We calculated the maximum shift of a host atom, density of states near the Fermi level, outward shift of the neighbours and defect formation energy of 13 carbon vacancies with PBE, running VASP, and the values are set out in the table below.

| crystal | crystal structure | defect | max. shift of a host atom (Å) | DOS within 0.4 eV of the Fermi level (states/eV per atom) | mean outward shift of neighbours (Å) | defect formation energy (eV) |
|---|---|---|---|---|---|---|
| LaB4C2 | Amm2 | C vacancy, cell of 27 atoms | 0.31 | 0.1 | 0.03 | -0.078 |
| TiVC2 | R-3m | C vacancy, cell of 27 atoms | 0.13 | 0.4 | 0.10 | -0.044 |
| Si3C | P3m1 | C vacancy (site 2 of 2), cell of 31 atoms | 1.37 | 0.2 | -0.27 | 0.208 |
| ZrTiC2 | P4/mmm | C vacancy (next to 2 Ti and 4 Zr), cell of 31 atoms | 0.14 | 0.2 | 0.07 | 0.843 |
| Ti3Ta3C4N2 | P4mm | C vacancy (site 3 of 4), cell of 47 atoms | 0.13 | 0.4 | 0.09 | 0.881 |
| Zr3NbC4 | R-3m | C vacancy (next to 3 Nb and 3 Zr), cell of 31 atoms | 0.11 | 0.3 | 0.08 | 0.962 |
| ZrHfC2 | P4/mmm | C vacancy (next to 2 Hf and 4 Zr), cell of 31 atoms | 0.09 | 0.2 | 0.08 | 1.183 |
| ZrHf3C4 | R-3m | C vacancy (next to 3 Hf and 3 Zr), cell of 31 atoms | 0.08 | 0.2 | 0.07 | 1.401 |
| Mo3PC2 | R32 | C vacancy, cell of 23 atoms | 0.10 | 0.5 | 0.07 | 1.713 |
| ZrHfCN | R3m | C vacancy, cell of 27 atoms | 0.10 | 0.3 | 0.09 | 1.775 |
| Hf2TiCN2 | P-3m1 | C vacancy, cell of 23 atoms | 0.05 | 0.4 | 0.05 | 1.885 |
| Ta4C3 | R3m | C vacancy (site 1 of 3), cell of 27 atoms | 0.05 | 0.4 | 0.02 | 1.947 |
| ScTaInC | P-6m2 | C vacancy, cell of 31 atoms | 0.05 | 0.5 | 0.05 | 3.011 |

Crystals with a higher defect formation energy tended to have a smaller maximum shift of a host atom. One exception was the C vacancy in ZrHfCN: its defect formation energy was higher than that of the C vacancy in ZrHf3C4 (1.775 eV against 1.401 eV), yet its maximum shift of a host atom, 0.10 Å, was larger than the 0.08 Å of the C vacancy in ZrHf3C4.

Energies of the neutral defects were calculated for atoms exchanged with the pure elements.